### Mean nearest-neighbour distance and surface energy computed for films with (11-20) faces

For 12 films with (11-20) faces, the table gives the mean nearest-neighbour distance and surface energy as calculated in UPET at the PET-MAD-S 1.6+D3(BJ) level.

| crystal | crystal structure | film | mean nearest-neighbour distance (Å) | surface energy (J/m²) |
|---|---|---|---|---|
| ZnSiN2(11-20) | P3m1 | 4.6 Å | 1.743 | 1.745 |
| CdSiN2(11-20) | R3m | 9.4 Å | 1.814 | 0.593 |
| TiSiC2(11-20) | R3m | 7.9 Å | 1.881 | 2.366 |
| ZnS(11-20) | wurtzite | 5.7 Å | 2.265 | 0.691 |
| Ca2NCl(11-20) | P-3m1 | 7.2 Å | 2.367 | 1.077 |
| GaInP2(11-20) | P3m1 | 10.0 Å | 2.384 | 0.788 |
| Zn4CdSe5(11-20) | R3m | 8.1 Å | 2.417 | 0.529 |
| Zn2BeHg2Te5(11-20) | R3m | 4.4 Å | 2.573 | 0.305 |
| CdHgTeS(11-20) | R3m | 6.6 Å | 2.585 | 0.375 |
| SrIn2P2(11-20) | P6_3/mmc | 8.3 Å | 2.610 | 0.928 |
| Zr2AuIrSn2(11-20) | R3m | 6.8 Å | 2.690 | 1.972 |
| KBiS2(11-20) | R-3m | 6.1 Å | 2.848 | 0.723 |

TiSiC2(11-20) has the highest surface energy in the table, 2.366 J/m², and Zn2BeHg2Te5(11-20) has the lowest surface energy, 0.305 J/m². No clear trend links the surface energy to the mean nearest-neighbour distance across these crystals.